For 9 crystals of space group Immm, the density of states near the Fermi level, volume per atom and density were calculated with PBEsol. The calculations were run in VASP, and the results are collected in the table. Mean atomic masses are taken from the formulas and are not results of the calculations.

| crystal | mean atomic mass (u) | DOS within 0.2 eV of the Fermi level (states/eV per atom) | volume per atom (Å³) | density (g/cm³) |
|---|---|---|---|---|
| Ag2Au3 | 161 | 0.247 | 16.820 | 15.9 |
| Au5Br2Cl3 | 125 | 0.225 | 21.477 | 9.7 |
| CuAg2PdSn2 | 104 | 0.364 | 18.161 | 9.5 |
| Mn3Ga4 | 63 | 0.700 | 13.611 | 7.7 |
| Zr4HfN5 | 61 | 0.302 | 11.712 | 8.7 |
| Y2AlSi2 | 52 | 0.472 | 19.843 | 4.4 |
| Ru2MoB4 | 49 | 0.473 | 9.143 | 8.9 |
| ZnNi4O5 | 38 | 0.613 | 8.979 | 7.0 |
| Al2Ni | 38 | 0.271 | 13.145 | 4.7 |

When the crystals are compared by mean atomic mass, those with the higher values are mostly found to have a larger volume per atom too. Ag2Au3 and Y2AlSi2 go against this. Although the mean atomic mass of Ag2Au3 (161 u) is higher than that of Y2AlSi2 (52 u), a smaller volume per atom is obtained for Ag2Au3: 16.820 Å³ against 19.843 Å³. Among the listed crystals, the volume per atom is largest for Au5Br2Cl3, at 21.477 Å³, and smallest for ZnNi4O5, at 8.979 Å³.